# Maximum atomic spin moment and density of states near the Fermi level of crystals of space group P4/mmm

We calculated maximum atomic spin moment and density of states near the Fermi level for 14 crystals of space group P4/mmm. The method was PBE, and the program was VASP. Before these calculations, the structures had been relaxed with PBEsol.

```json
[
  {"crystal": "NiPd", "max. spin moment of an atom (μB)": 0.8, "DOS within 0.2 eV of the Fermi level (states/eV per atom)": 1.6},
  {"crystal": "Ni5Pd2Pt", "max. spin moment of an atom (μB)": 0.8, "DOS within 0.2 eV of the Fermi level (states/eV per atom)": 1.6},
  {"crystal": "Ce2AlBiO6", "max. spin moment of an atom (μB)": 1.2, "DOS within 0.2 eV of the Fermi level (states/eV per atom)": 1.2},
  {"crystal": "Fe2Ni2N", "max. spin moment of an atom (μB)": 2.4, "DOS within 0.2 eV of the Fermi level (states/eV per atom)": 1.0},
  {"crystal": "Co2RhMo", "max. spin moment of an atom (μB)": 0.4, "DOS within 0.2 eV of the Fermi level (states/eV per atom)": 0.8},
  {"crystal": "Fe2CoPd", "max. spin moment of an atom (μB)": 2.8, "DOS within 0.2 eV of the Fermi level (states/eV per atom)": 0.7},
  {"crystal": "LiTiCo6C2", "max. spin moment of an atom (μB)": 0.6, "DOS within 0.2 eV of the Fermi level (states/eV per atom)": 0.6},
  {"crystal": "Mn3Zn4Mo", "max. spin moment of an atom (μB)": 3.1, "DOS within 0.2 eV of the Fermi level (states/eV per atom)": 0.5},
  {"crystal": "Ba2TiRuO6", "max. spin moment of an atom (μB)": 0.3, "DOS within 0.2 eV of the Fermi level (states/eV per atom)": 0.4},
  {"crystal": "BaTi3O6", "max. spin moment of an atom (μB)": 1.5, "DOS within 0.2 eV of the Fermi level (states/eV per atom)": 0.4},
  {"crystal": "NbFeSn2O6", "max. spin moment of an atom (μB)": 2.8, "DOS within 0.2 eV of the Fermi level (states/eV per atom)": 0.3},
  {"crystal": "Al2CoAg", "max. spin moment of an atom (μB)": 0.5, "DOS within 0.2 eV of the Fermi level (states/eV per atom)": 0.3},
  {"crystal": "Ca2TaFeO6", "max. spin moment of an atom (μB)": 2.4, "DOS within 0.2 eV of the Fermi level (states/eV per atom)": 0.3},
  {"crystal": "Mg2VFeO6", "max. spin moment of an atom (μB)": 2.2, "DOS within 0.2 eV of the Fermi level (states/eV per atom)": 0.3}
]
```

No clear pattern links the density of states near the Fermi level to the maximum atomic spin moment in this set. The mean density of states near the Fermi level is 1.4 states/eV per atom among the 3 crystals that contain nickel. It is 0.5 states/eV per atom among the others.

These results do not tell us whether every crystal here can be made. Some of them exist only on paper.